Listed below are 15 platinum vacancies in crystals that contain platinum, each with its outward shift of the neighbours and maximum shift of a host atom, all calculated with SevenNet-0 as implemented in SevenNet 0.13.0.

```
crystal     crystal structure                                                                               defect  mean outward shift of neighbours (Å)  max. shift of a host atom (Å)
PtS2                        –                                                  Pt vacancy, sheet, cell of 35 atoms                                -0.190                           0.59
Ti2Pt2SiGe              P-4m2                                 Pt vacancy (next to 4 Ge and 4 Ti), cell of 23 atoms                                -0.162                           0.19
PtRu                  WC type                                                         Pt vacancy, cell of 35 atoms                                -0.123                           0.20
NiPtSi2                Pmn2_1                                                         Pt vacancy, cell of 31 atoms                                -0.091                           0.31
PtSi                     Pnma                                                         Pt vacancy, cell of 31 atoms                                -0.090                           0.22
PtSn4                    Ccce                                                         Pt vacancy, cell of 29 atoms                                -0.080                           0.14
FeNi6Pt                 Fm-3m                                                         Pt vacancy, cell of 31 atoms                                -0.069                           0.07
CuPt                     R-3m                                                         Pt vacancy, cell of 31 atoms                                -0.067                           0.08
MnPt8                  I4/mmm                                Pt vacancy (next to 2 Mn and 10 Pt), cell of 26 atoms                                -0.056                           0.10
Pt2Si                    Fmmm                Pt vacancy, +1.2% biaxial strain in the (110) plane, cell of 23 atoms                                -0.047                           0.07
TiPt3                    Cmmm  Pt vacancy (site 1 of 2), −0.5% biaxial strain in the (110) plane, cell of 31 atoms                                -0.045                           0.09
Li2PtSb                 F-43m                                                         Pt vacancy, cell of 31 atoms                                -0.043                           0.07
FePt3              Cu3Au type                                                         Pt vacancy, cell of 31 atoms                                -0.030                           0.06
NaPt2             cubic Laves                                                         Pt vacancy, cell of 23 atoms                                -0.026                           0.04
NbCo4Pt                 F-43m                                                         Pt vacancy, cell of 23 atoms                                -0.025                           0.04
```

The table shows a broad inverse tendency: where the outward shift of the neighbours is larger, the maximum shift of a host atom is usually smaller. The Pt vacancy in TiPt3 departs from this tendency. Its outward shift of the neighbours is larger than that of the Pt vacancy in FeNi6Pt (-0.045 Å against -0.069 Å), yet its maximum shift of a host atom is larger (0.09 Å against 0.07 Å). The outward shift of the neighbours is largest for the Pt vacancy in NbCo4Pt, at -0.025 Å, and smallest for the Pt vacancy in PtS2, at -0.190 Å.